Computed volume per atom and refractive index at 193 nm of crystals that contain sulfur

VASP 6.6.1 calculations with r2SCAN give the volume per atom and refractive index at 193 nm of the 7 crystals that contain sulfur listed here. Mean atomic masses are taken from the formulas rather than computed.

```
crystal            volume per atom (Å³)  mean atomic mass (u)  refractive index at 193 nm
Ba3AsPS8 (P3m1)                  26.466                 59.57                         2.3
CuBS2 (I-42d)                    14.048                 34.62                         2.3
Mg2Zn3TeS4 (R3m)                 22.546                 50.06                         2.4
AlCuS2 (P6_3/mmc)                18.453                 38.66                         2.7
Zn3Cd2TeS4 (R3m)                 23.439                 67.68                         2.1
CdHg3S4 (Pm-3m)                  20.961                105.30                         1.2
Ga4InAg3S8 (P4/m)                21.086                 60.86                         2.1
```

Crystals with a higher mean atomic mass mostly have a lower refractive index at 193 nm. An exception is Mg2Zn3TeS4: its mean atomic mass is higher than that of CuBS2 (50.06 u against 34.62 u), yet its refractive index at 193 nm is higher (2.4 against 2.3). Among these crystals, AlCuS2 shows the highest refractive index at 193 nm and CdHg3S4 the lowest, with 2.7 and 1.2.